The gap between filled and empty levels, maximum shift of a host atom and defect formation energy of point defects in crystals that contain calcium

The table below holds 9 point defects in crystals that contain calcium. Its columns give the gap between filled and empty levels, maximum shift of a host atom and defect formation energy. The values come from calculations with PBEsol in the unnamed code.

\begin{tabular}{lrrrrr}
\hline
crystal & crystal structure & defect & gap between filled and empty levels (eV) & max. shift of a host atom (Å) & defect formation energy (eV) \\
\hline
Sr2Ca2Sb2O & Imm2 & Sr-on-Ca antisite (14-fold site), cell of 35 atoms & 0.79 & 0.10 & 0.27 \\
CaLa2S4 & I-42d & Ca vacancy, cell of 27 atoms & 1.32 & 0.61 & 5.60 \\
CaF2 & Pnma & F vacancy (3-fold site), cell of 23 atoms & 0.85 & 0.05 & 0.67 \\
CaFeP2O7 & P-1 & O vacancy (site 7 of 7), cell of 43 atoms & 0.23 & 0.14 & 4.54 \\
CaI2 & Pnnm & Ca interstitial, cell of 25 atoms & 0.00 & 0.16 & 0.99 \\
CaC2 & I4/mmm & Ca vacancy, cell of 47 atoms & 0.02 & 0.12 & 8.21 \\
Ca3Ag3As2P & P-6 & Ca vacancy, cell of 26 atoms & 0.00 & 0.13 & 3.74 \\
CaSO4 & Cmcm & Ca vacancy, cell of 47 atoms & 0.00 & 0.17 & 11.14 \\
CaCdBi4O12 & Pm & Bi vacancy (site 1 of 2), cell of 35 atoms & 0.02 & 0.85 & 9.98 \\
\hline
\end{tabular}

A higher defect formation energy usually means a larger maximum shift of a host atom in this table. The link is a tendency, not an exact one. Compare the Ca vacancy in CaC2 with the Ca interstitial in CaI2. The defect formation energy of the Ca vacancy in CaC2 is higher, 8.21 eV against 0.99 eV. But the maximum shift of a host atom of the Ca vacancy in CaC2 is smaller, 0.12 Å against 0.16 Å. The highest defect formation energy in the table is that of the Ca vacancy in CaSO4. The lowest is that of the Sr-on-Ca antisite in Sr2Ca2Sb2O. Two conventions apply. The defects are neutral. Their energies refer to exchange of atoms with the pure elements.